## Calculated minimum optical phonon frequency, estimated Vickers hardness and volume per atom for crystals of four elements

I calculated the minimum optical phonon frequency, estimated Vickers hardness and volume per atom of 6 crystals of four elements with PET-MAD-S 1.6, using UPET 0.3.1, and the values are collected in the table below.

```
crystal      structure  min. optical phonon at Γ (cm⁻¹)  estimated Vickers hardness (GPa)  volume per atom (Å³)
Al2GaInSb4        Amm2                            33.24                                 4                30.703
Al4Ga2Sb5As         Cm                            48.41                                 4                28.209
Al6GaAs6P           Cm                            71.71                                 6                22.554
GaBSbAs            R3m                            76.13                                 9                20.350
Al3Ga2AsP4          Cm                            92.38                                 7                20.855
AlGa3P2N2           Cm                           101.08                                 9                15.549
```

I get the highest minimum optical phonon frequency for AlGa3P2N2 (101.08 cm⁻¹) and the lowest minimum optical phonon frequency for Al2GaInSb4 (33.24 cm⁻¹). I see a general trend: a larger volume per atom usually comes with a lower minimum optical phonon frequency. I'd point out Al3Ga2AsP4 and GaBSbAs as a counterexample. Al3Ga2AsP4 has a volume per atom of 20.855 Å³ and GaBSbAs one of 20.350 Å³, while their minimum optical phonon frequencies are 92.38 cm⁻¹ and 76.13 cm⁻¹, so the minimum optical phonon frequency of Al3Ga2AsP4 is higher. Among the 3 crystals that contain antimony, the mean minimum optical phonon frequency is 52.59 cm⁻¹, compared with 88.39 cm⁻¹ for the remaining ones.